Density of states near the Fermi level, Fermi velocity and volume per atom for a set of crystals of two elements

Below are density of states near the Fermi level, Fermi velocity and volume per atom for 8 crystals of two elements. These are calculated values, obtained with MS2 in VASP. Mean atomic mass comes from the chemical formula, not from the calculations.

```json
[
  {"crystal": "TaRu3 (Cu3Au type)", "DOS within 0.2 eV of the Fermi level (states/eV per atom)": 1.08, "mean Fermi velocity (×10⁵ m/s)": 4.99, "volume per atom (Å³)": 14.42, "mean atomic mass (u)": 121.04},
  {"crystal": "YZn (CsCl type)", "DOS within 0.2 eV of the Fermi level (states/eV per atom)": 1.04, "mean Fermi velocity (×10⁵ m/s)": 3.30, "volume per atom (Å³)": 22.28, "mean atomic mass (u)": 77.14},
  {"crystal": "AlRu (R-3m)", "DOS within 0.2 eV of the Fermi level (states/eV per atom)": 0.65, "mean Fermi velocity (×10⁵ m/s)": 4.75, "volume per atom (Å³)": 13.78, "mean atomic mass (u)": 64.03},
  {"crystal": "WB2 (P6/mmm)", "DOS within 0.2 eV of the Fermi level (states/eV per atom)": 0.48, "mean Fermi velocity (×10⁵ m/s)": 7.09, "volume per atom (Å³)": 8.74, "mean atomic mass (u)": 68.49},
  {"crystal": "CaHg2 (P6/mmm)", "DOS within 0.2 eV of the Fermi level (states/eV per atom)": 0.48, "mean Fermi velocity (×10⁵ m/s)": 6.39, "volume per atom (Å³)": 25.02, "mean atomic mass (u)": 147.09},
  {"crystal": "PdTe2 (CdI2 type)", "DOS within 0.2 eV of the Fermi level (states/eV per atom)": 0.47, "mean Fermi velocity (×10⁵ m/s)": 6.68, "volume per atom (Å³)": 23.77, "mean atomic mass (u)": 120.54},
  {"crystal": "TiN (rock salt)", "DOS within 0.2 eV of the Fermi level (states/eV per atom)": 0.41, "mean Fermi velocity (×10⁵ m/s)": 7.35, "volume per atom (Å³)": 9.49, "mean atomic mass (u)": 30.94},
  {"crystal": "LuH2 (fluorite)", "DOS within 0.2 eV of the Fermi level (states/eV per atom)": 0.19, "mean Fermi velocity (×10⁵ m/s)": 7.40, "volume per atom (Å³)": 10.29, "mean atomic mass (u)": 59.00}
]
```

A higher mean atomic mass tends to go with a larger volume per atom. This is a tendency, not a strict rule. The tendency does not hold for WB2 and LuH2. Here WB2 has the higher mean atomic mass, 68.49 u against 59.00 u, but a smaller volume per atom, 8.74 Å³ against 10.29 Å³.